Here we collect volume per atom, degree of spin polarisation near the Fermi level, density and formation energy of 15 crystals that contain copper, each value calculated with LDA using SIESTA.

```
crystal            volume per atom (Å³)  degree of spin polarisation (%)  density (g/cm³)  formation energy (eV/atom)
CoCuRhIr (P3m1)                  12.340                            17.83             14.0                        0.09
MnCu2SnS4 (I-42m)                19.033                            20.62              4.7                       -0.47
Ni2CuAg (F-43m)                  11.755                            26.36             10.2                        0.26
Al2Co5Cu (P3m1)                  10.904                            27.16              7.8                       -0.08
InCoCuAu (F-43m)                 14.246                            27.60             12.7                        0.09
CoCu3 (R-3m)                     10.590                            45.72              9.8                        0.08
Co5CuPt2 (P3m1)                  11.666                            56.54             13.3                        0.08
Co5Cu (C2/m)                     10.149                            56.86              9.8                        0.07
CoNiCu2 (P3m1)                   10.409                            58.15              9.8                        0.05
Co5Ni2Cu (P3m1)                  10.118                            58.22              9.8                        0.02
Co5CuAg2 (P3m1)                  11.833                            58.23             10.1                        0.29
InCoCuPd (F-43m)                 13.554                            58.34             10.5                        0.04
Co4NiCu2Pt (P2/m)                11.004                            65.02             11.6                        0.12
Co2CuAg3 (P2/m)                  13.470                            67.27             10.4                        0.41
CuSO4 (F-43m)                    19.458                            94.97              2.3                       -1.10
```

Comparing the density with the degree of spin polarisation near the Fermi level across the table reveals no clear pattern. A close match in density (10.2 g/cm³ for Ni2CuAg, 10.1 g/cm³ for Co5CuAg2) goes with a clear difference in degree of spin polarisation near the Fermi level (26.36 % against 58.23 %). Among these crystals, CuSO4 shows the highest degree of spin polarisation near the Fermi level (94.97 %), while CoCuRhIr shows the lowest (17.83 %).